**Results for films with (11-20) faces: net spin moment per atom, work function, band gap and mean nearest-neighbour distance**

Calculations were carried out with GPAW 26.7.0 at the PBE level for 7 films with (11-20) faces. The net spin moment per atom, work function, band gap and mean nearest-neighbour distance obtained are listed below.

| crystal | crystal structure | film | net moment per atom (μB) | work function (eV) | band gap (eV) | mean nearest-neighbour distance (Å) |
|---|---|---|---|---|---|---|
| FeSe(11-20) | NiAs type | 7.7 Å | 1.8 | 5.2 | 0.00 | 2.510 |
| Fe2TeSe(11-20) | P-6m2 | 6.0 Å | 1.1 | 5.0 | 0.00 | 2.350 |
| Mn2BiSb(11-20) | P-6m2 | 4.2 Å | 1.6 | 4.3 | 0.00 | 2.674 |
| MnCrTe2(11-20) | R3m | 4.4 Å | 2.2 | 4.5 | 0.00 | 2.706 |
| TaFeN2(11-20) | P-6m2 | 8.8 Å | 0.6 | 4.0 | 0.00 | 1.992 |
| MnB2(11-20) | P6/mmm | 4.5 Å | 0.7 | 5.6 | 0.00 | 1.877 |
| CrAgSe2(11-20) | R3m | 3.8 Å | 0.8 | 4.8 | 0.00 | 2.466 |

Among the crystals listed, the mean nearest-neighbour distance is largest for MnCrTe2(11-20), at 2.706 Å, and smallest for MnB2(11-20), at 1.877 Å. Where the mean nearest-neighbour distance is larger, the net spin moment per atom is mostly larger too. Mn2BiSb(11-20) goes against this: its mean nearest-neighbour distance is larger than that of FeSe(11-20) (2.674 Å against 2.510 Å), yet its net spin moment per atom is smaller (1.6 μB against 1.8 μB).